Maximum shift of a host atom, defect formation energy and outward shift of the neighbours across point defects in crystals that contain zirconium

Here we have 10 point defects in crystals that contain zirconium, and the table gives their maximum shift of a host atom, defect formation energy and outward shift of the neighbours as we calculate them with PBE+D3(BJ) in VASP 6.6.1.

| crystal | crystal structure | defect | max. shift of a host atom (Å) | defect formation energy (eV) | mean outward shift of neighbours (Å) |
|---|---|---|---|---|---|
| ZrWSeS3 | P3m1 | S-on-Se antisite, cell of 24 atoms | 0.036 | -0.421 | -0.029 |
| ZrHf3Te3Se5 | Pm | Te vacancy (site 2 of 3), cell of 23 atoms | 0.050 | 3.138 | 0.029 |
| ZrHf3Se8 | P2/m | Se vacancy (site 4 of 4), cell of 23 atoms | 0.061 | 3.812 | 0.058 |
| ZrSnS4 | P-3m1 | S vacancy (next to 3 Zr), cell of 23 atoms | 0.070 | 3.882 | 0.068 |
| ZrTiTe2Se2 | P2/m | Zr-on-Ti antisite, −0.8% biaxial strain in the (001) plane, cell of 24 atoms | 0.098 | -0.543 | 0.093 |
| ZrHf3S8 | C2/m | S vacancy (site 4 of 4), cell of 23 atoms | 0.111 | 3.971 | 0.054 |
| ZrHfTi2S8 | P2/m | S vacancy (next to 2 Hf and 1 Ti), cell of 23 atoms | 0.113 | 3.557 | 0.066 |
| ZrTiSe2S2 | P-3m1 | Se vacancy, cell of 23 atoms | 0.198 | 2.837 | 0.190 |
| ZrSeS | P-6m2 | Se-on-S antisite, cell of 24 atoms | 0.233 | 0.356 | 0.085 |
| ZrHfSeS3 | P3m1 | S vacancy (site 3 of 6), cell of 35 atoms | 0.300 | 3.619 | 0.285 |

- When the outward shift of the neighbours goes up, the maximum shift of a host atom mostly goes up with it.
- Not every pair follows it. The S vacancy in ZrSnS4 has an outward shift of the neighbours of 0.068 Å and the S vacancy in ZrHf3S8 one of 0.054 Å, but the maximum shift of a host atom of the S vacancy in ZrSnS4 is 0.070 Å, which is smaller than the 0.111 Å of the S vacancy in ZrHf3S8.
- Of all these crystals, the S-on-Se antisite in ZrWSeS3 shows the smallest maximum shift of a host atom at 0.036 Å, while the S vacancy in ZrHfSeS3 reaches 0.300 Å, the largest maximum shift of a host atom here.

These are neutral defects, and the energies assume atoms are exchanged with the pure elements.